Calculated maximum shift of a host atom, outward shift of the neighbours and defect formation energy for point defects in crystals that contain antimony

The values in the following table are the maximum shift of a host atom, outward shift of the neighbours and defect formation energy of 12 point defects in crystals that contain antimony. I obtained them from PBE calculations carried out in VASP.

| crystal | crystal structure | defect | max. shift of a host atom (Å) | mean outward shift of neighbours (Å) | defect formation energy (eV) |
|---|---|---|---|---|---|
| NbFeSb | half-Heusler | Fe vacancy, cell of 23 atoms | 0.094 | −0.051 | 2.84 |
| AlInSbP | R3m | P vacancy, cell of 27 atoms | 0.543 | −0.265 | 2.68 |
| Ga6Sb2As3P | Pmm2 | Ga vacancy (site 5 of 6), cell of 23 atoms | 1.020 | −0.371 | 2.24 |
| Sb2Se3 | – | Sb vacancy (6-fold site), sheet, cell of 29 atoms | 0.266 | 0.042 | 1.98 |
| Bi3SbTe3S3 | – | S vacancy (next to 5 Bi and 1 Sb), sheet, cell of 19 atoms | 0.183 | −0.104 | 1.65 |
| Bi3Sb5 | R3m | Bi vacancy, cell of 31 atoms | 1.841 | −0.664 | 1.58 |
| GaInSb2 | P-4m2 | Sb-on-In antisite, cell of 32 atoms | 0.124 | 0.116 | 1.34 |
| Na2MnZnSb2 | P-4m2 | Na vacancy, cell of 23 atoms | 0.089 | −0.012 | 1.34 |
| Al2GaSb3 | P3m1 | Ga-on-Sb antisite (next to 1 Al and 3 Ga), cell of 24 atoms | 0.142 | −0.111 | 1.23 |
| ZrTiAl2Sb2 | F222 | Ti-on-Sb antisite, cell of 36 atoms | 0.286 | −0.052 | 0.58 |
| Al4SbAs2P | Pm | As-on-P antisite, cell of 32 atoms | 0.072 | 0.070 | 0.15 |
| GaIn2Sb3 | P3m1 | Ga-on-In antisite (site 1 of 2), cell of 24 atoms | 0.134 | −0.119 | −0.05 |

A larger maximum shift of a host atom mostly goes with a smaller outward shift of the neighbours in this table. The Sb vacancy in Sb2Se3 has a larger maximum shift of a host atom than the Ga-on-In antisite in GaIn2Sb3 (0.266 Å against 0.134 Å), yet its outward shift of the neighbours is larger: 0.042 Å against −0.119 Å.

Likewise, the Sb-on-In antisite in GaInSb2 runs against the tendency when set beside the Na vacancy in Na2MnZnSb2: its maximum shift of a host atom is larger (0.124 Å against 0.089 Å), while its outward shift of the neighbours is larger (0.116 Å against −0.012 Å). Of the crystals listed, the Bi vacancy in Bi3Sb5 has the largest maximum shift of a host atom, 1.841 Å, and the As-on-P antisite in Al4SbAs2P the smallest, 0.072 Å.

I treat the defects as neutral and take their energies for atoms exchanged with the pure elements.